**Electron affinity, minimum direct gap and ionisation energy for a set of films that contain carbon**

We calculated the electron affinity, minimum direct gap and ionisation energy for 15 films that contain carbon and collected the results in the table below. The method was PBE, and the program was SIESTA 5.4.2. As a first step, done beforehand, the crystal structures had been relaxed with PBEsol.

```
crystal         crystal structure              film  electron affinity (eV)  minimum direct gap (eV)  ionisation energy (eV)
SiCO4(110)                 C222_1             4.4 Å                    2.17                      6.5                   8.500
CsCNO(100)                   Pnma            11.7 Å                    0.92                      4.7                   5.664
BaCSNCl(010)               P2_1/m             4.6 Å                    2.08                      4.3                   6.410
Li4PC2N3(110)                Amm2             8.0 Å                    1.73                      3.1                   4.828
SiC(11-20)               wurtzite  12.3 Å, H-capped                    2.33                      2.7                   5.001
Al4C3(11-20)                 R-3m             6.7 Å                    3.21                      1.7                   4.639
CdSiTeC(11-20)               P3m1             3.9 Å                    3.53                      1.6                   5.053
BaP2C(10-10)                 R-3m             7.5 Å                    3.06                      1.1                   4.171
Si5Ge4C(100)                 Imm2             3.7 Å                    4.21                      1.0                   4.925
TiSiC2(11-20)                 R3m             7.9 Å                    3.27                      0.8                   3.942
Ge2Sn3C(11-20)               P3m1             4.1 Å                    3.97                      0.7                   4.387
GeSn2C(11-20)                 R3m             3.9 Å                    3.91                      0.6                   4.436
Si3Ge2C(100)                I-4m2   7.3 Å, H-capped                    3.55                      0.5                   4.053
ZrSiC2(10-10)              P6_3mc            14.3 Å                    2.51                      0.5                   2.837
TaSiC2(10-10)              P6_3mc             5.5 Å                    4.80                      0.3                   4.988
```

The minimum direct gap and the electron affinity tended to move in opposite directions. Crystals whose minimum direct gap was larger mostly had an electron affinity that was smaller. The trend breaks for Si5Ge4C(100) and ZrSiC2(10-10). Although the minimum direct gap of Si5Ge4C(100) is larger (1.0 eV, compared with 0.5 eV for ZrSiC2(10-10)), the electron affinity of Si5Ge4C(100) is larger (4.21 eV, compared with 2.51 eV). The minimum direct gap was largest for SiCO4(110) at 6.5 eV and smallest for TaSiC2(10-10) at 0.3 eV.